# Volume per atom, density and formation energy of crystals that contain phosphorus: calculated values

Scope: 9 crystals that contain phosphorus. Quantities: volume per atom, density and formation energy. Method: WC, run in ABINIT.

```
crystal    structure  volume per atom (Å³)  density (g/cm³)  formation energy (eV/atom)
GaBP2           P3m1                 15.62              3.8                      -0.161
TaP           I4_1md                 15.55             11.3                      -1.013
NbP           I4_1md                 15.66              6.6                      -1.094
AlGa2As2P       P3m1                 21.91              4.4                      -0.401
NbP          WC type                 15.69              6.6                      -1.085
AlSbP2          P3m1                 25.24              3.5                      -0.041
TaP          WC type                 15.58             11.3                      -1.010
NbP        rock salt                 15.94              6.5                      -0.690
GaAlP2          P3m1                 20.32              3.2                      -0.498
```

As a rule, the density is lower for the crystals whose volume per atom is larger. The tendency does not hold for NbP (WC type) and GaBP2. Although NbP (WC type) has the larger volume per atom, 15.69 Å³ against 15.62 Å³, its density of 6.6 g/cm³ is higher than the 3.8 g/cm³ of GaBP2.

NbP (WC type) is denser than GaBP2 because its atoms are heavier on average (61.9 u against 35.6 u). Density is mean atomic mass over volume per atom, and the mass ratio exceeds the volume ratio. With a volume per atom of 15.62 Å³ for GaBP2 and 15.58 Å³ for TaP (WC type), the two are almost equal in volume per atom. Their density, at 3.8 g/cm³ and 11.3 g/cm³, is not. Averaged over the 3 crystals that contain aluminium, the volume per atom is 22.49 Å³. Over the remaining crystals it is 15.67 Å³. The volume per atom is largest for AlSbP2, at 25.24 Å³, and smallest for TaP (I4_1md), at 15.55 Å³.